## A table of surface energy and mean nearest-neighbour distance for films with (110) faces

We calculated the surface energy and mean nearest-neighbour distance of 16 films with (110) faces using SevenNet-l3i5 as implemented in SevenNet. The table below collects the values.

| crystal | crystal structure | film | surface energy (J/m²) | mean nearest-neighbour distance (Å) |
|---|---|---|---|---|
| AlCo(110) | CsCl type | 8.0 Å | 1.805 | 2.42 |
| AlCoCu(110) | half-Heusler | 3.9 Å | 1.239 | 2.42 |
| NiMoSi(110) | half-Heusler | 5.9 Å | 1.917 | 2.36 |
| InCuSe2(110) | I-42d | 6.2 Å | 0.293 | 2.43 |
| YScN2(110) | P4/mmm | 7.1 Å | 0.882 | 2.29 |
| GaAs(110) | zinc blende | 12.2 Å | 0.544 | 2.47 |
| SnS2(110) | Fd-3m | 10.5 Å | 0.266 | 2.54 |
| Al2CuRu(110) | P4/mmm | 4.3 Å | 1.571 | 2.50 |
| NiRuSi2(110) | P4/mmm | 4.1 Å | 1.131 | 2.37 |
| LiZn(110) | CsCl type | 6.4 Å | 0.463 | 2.60 |
| ZnO(110) | rock salt | 7.7 Å | 1.407 | 2.08 |
| Pd4Pt2Si2Ge(110) | Amm2 | 6.9 Å | 1.155 | 2.40 |
| GaInP2(110) | I-42d | 4.0 Å | 0.526 | 2.37 |
| Ta2RuRe(110) | Heusler | 4.5 Å | 1.979 | 2.55 |
| TiAlCoCu(110) | Pmm2 | 8.7 Å | 1.368 | 2.43 |
| MnAu2(110) | I4/mmm | 7.1 Å | 0.709 | 2.79 |

The surface energies did not follow the mean nearest-neighbour distances in any evident way. The mean nearest-neighbour distance hardly separated AlCoCu(110) from InCuSe2(110) (2.42 Å against 2.43 Å). The surface energy did, at 1.239 J/m² against 0.293 J/m².

Among these crystals, Ta2RuRe(110) had the highest surface energy, at 1.979 J/m², and SnS2(110) the lowest, at 0.266 J/m². The mean surface energy was 1.560 J/m² for the 3 crystals that contain ruthenium and 0.967 J/m² for the remainder.